This table holds the maximum atomic spin moment and band gap of 8 crystals that contain strontium. The numbers come from LDA+U calculations run in GPAW. The crystal structures were relaxed beforehand with another method, r2SCAN. The mean atomic mass is taken from the formula. It is not a result of the calculations.

```
crystal              max. spin moment of an atom (μB)  band gap (eV)  mean atomic mass (u)
Sr2FeBiO6 (P4/mmm)                               4.05           0.00                 53.61
Sr2CrPbO6 (Fm-3m)                                2.41           0.00                 53.04
Sr2NiWO6 (I4/m)                                  1.78           2.79                 51.38
Sr3HfMn2O9 (P4/mmm)                              3.14           0.00                 46.35
Sr2NiTeO6 (I4/m)                                 1.79           2.14                 45.75
Sr2CrSnO6 (Fm-3m)                                2.43           0.00                 44.19
Sr2NiMoO6 (I4/m)                                 1.77           2.01                 42.59
Sr2NiSeO6 (I4/m)                                 1.78           0.93                 40.89
```

Of all crystals in the table, Sr2FeBiO6 has the largest maximum atomic spin moment (4.05 μB). Sr2NiMoO6 has the smallest maximum atomic spin moment (1.77 μB). Compare the band gap and maximum atomic spin moment columns. Mostly, where the band gap is larger, the maximum atomic spin moment is smaller. The trend is not strict. For Sr2NiWO6 the band gap is 2.79 eV, for Sr2NiMoO6 it is 2.01 eV. So Sr2NiWO6 has the larger band gap. But the maximum atomic spin moment of Sr2NiWO6 (1.78 μB) is larger than that of Sr2NiMoO6 (1.77 μB). 4 crystals in the table contain nickel. Their mean maximum atomic spin moment is 1.78 μB. For the others, the mean is 3.01 μB.